**Table of effective electron mass, mean nearest-neighbour distance and band gap for crystals of four elements**

For 12 crystals of four elements, the effective electron mass, mean nearest-neighbour distance and band gap were calculated with r2SCAN, using the unnamed plane-wave code, and are summarised in the table.

```
crystal	structure	electron mass (mₑ)	mean nearest-neighbour distance (Å)	band gap (eV)
BaCdBiF	P4/nmm	0.183	2.85	0.486
YScAg2S4	Cmm2	1.084	2.59	1.266
Y3AlInN5	Imm2	0.360	2.29	1.348
NaLiCu2S2	Immm	0.436	2.28	1.919
Y2ScGaN4	Cm	0.349	2.18	1.196
Al2GaAg3O6	C2/m	0.455	1.97	1.647
Sc3AlGaN5	Cmcm	0.281	2.12	0.764
K2TaAsO6	Fm-3m	0.355	2.04	2.655
SrHfAl2O6	Imm2	1.150	1.95	4.614
Al4As2PN	Cm	0.175	2.16	0.490
AlGa2In2P5	R3m	0.129	2.40	1.314
HfTiSi2O8	Immm	0.900	1.83	1.847
```

A larger effective electron mass mostly goes with a larger band gap. An exception is seen for YScAg2S4 and K2TaAsO6: YScAg2S4 has the larger effective electron mass of the two (1.084 mₑ against 0.355 mₑ), yet its band gap is smaller (1.266 eV against 2.655 eV).

The tendency is also broken by Sc3AlGaN5 and AlGa2In2P5: the effective electron mass is larger for Sc3AlGaN5 (0.281 mₑ) than for AlGa2In2P5 (0.129 mₑ), yet the band gap of Sc3AlGaN5, 0.764 eV, is smaller than the 1.314 eV found for AlGa2In2P5. Among the 4 crystals that contain oxygen, the band gap averages 2.691 eV, against 1.098 eV among the others.